### Data brief on crystals of space group P3m1 that contain arsenic: density, mean nearest-neighbour distance and band gap

Below are the density, mean nearest-neighbour distance and band gap of 9 crystals of space group P3m1 that contain arsenic, each calculated with TPSS using VASP.

| crystal | density (g/cm³) | mean nearest-neighbour distance (Å) | band gap (eV) |
|---|---|---|---|
| AlSbAsP | 3.7 | 2.5040 | 0.211 |
| Cs3SbAsI9 | 4.3 | 3.1773 | 1.716 |
| In4SbAs3 | 5.4 | 2.6929 | 0.000 |
| Cs3SbAsBr9 | 3.9 | 2.9566 | 2.221 |
| Al2InBAs4 | 4.5 | 2.3639 | 0.000 |
| AlBiAsP | 5.1 | 2.5260 | 0.000 |
| Al2InSb2As | 4.6 | 2.6143 | 0.000 |
| Al2GaAs2P | 3.8 | 2.4234 | 1.341 |
| Cs3SbAsCl9 | 3.1 | 2.7989 | 2.652 |

I see a steady fall of the band gap in the series Cs3SbAsCl9 2.652 eV, Cs3SbAsBr9 2.221 eV, Cs3SbAsI9 1.716 eV, where one element moves down its group. The band gap and the density tend to move in opposite directions in this table. Compare Cs3SbAsI9 with AlSbAsP: Cs3SbAsI9 has the larger band gap (1.716 eV versus 0.211 eV), but a density (4.3 g/cm³) that is higher than that of AlSbAsP (3.7 g/cm³). For the 3 entries that contain caesium, the mean band gap comes to 2.196 eV. For the others it is 0.259 eV.